Computed maximum gap near the Fermi level, maximum atomic spin moment, substitution energy and distance to the site's neighbours of selected selenium-doped crystals

The table lists the maximum gap near the Fermi level, maximum atomic spin moment, substitution energy and distance to the site's neighbours of 8 selenium-doped crystals, calculated with PBEsol in VASP.

| crystal | crystal structure | defect | max. gap near the Fermi level (eV) | max. spin moment of an atom (μB) | substitution energy (eV) | mean distance to neighbours (Å) |
|---|---|---|---|---|---|---|
| LiCrPBr | P3m1 | Se-doped, cell of 36 atoms | 0.3 | 2.90 | 0.46 | 2.6225 |
| Cs2PdBr4 | P4/mmm | Se-doped, cell of 28 atoms | 0.6 | 0.45 | 2.06 | 2.3224 |
| BN | – | Se-doped, sheet, cell of 32 atoms | 2.7 | 0.09 | 5.65 | 2.0505 |
| BaBr2 | Pnma | Se-doped, cell of 24 atoms | 2.8 | 0.47 | 2.68 | 3.3928 |
| PbF2 | R-3m | Se-doped, −3% biaxial strain in the (111) plane, cell of 24 atoms | 2.9 | 0.35 | 5.71 | 3.0701 |
| RbKIBr | P4/mmm | Se-doped, cell of 32 atoms | 3.2 | 0.49 | 2.65 | 3.3904 |
| LiH2BrO | Cmcm | Se-doped, cell of 40 atoms | 3.4 | 0.45 | 2.89 | 2.2868 |
| K2NaCl3 | P-3m1 | Se-doped, cell of 24 atoms | 3.5 | 0.49 | 3.54 | 3.1991 |

The substitution energy of Se-doped PbF2, 5.71 eV, is the highest substitution energy in the set. At the other end lies Se-doped LiCrPBr, with 0.46 eV. A larger maximum atomic spin moment generally goes with a lower substitution energy in this set.

Se-doped K2NaCl3 and Se-doped Cs2PdBr4 depart from this tendency. Se-doped K2NaCl3 has the larger maximum atomic spin moment (0.49 μB against 0.45 μB), yet its substitution energy (3.54 eV) is higher than that of Se-doped Cs2PdBr4 (2.06 eV). Averaged over the 5 crystals that contain bromine, the substitution energy is 2.15 eV. For the remaining crystals, the mean is 4.97 eV.

All defects are taken as neutral. Their energies are given for atoms exchanged with the pure elements.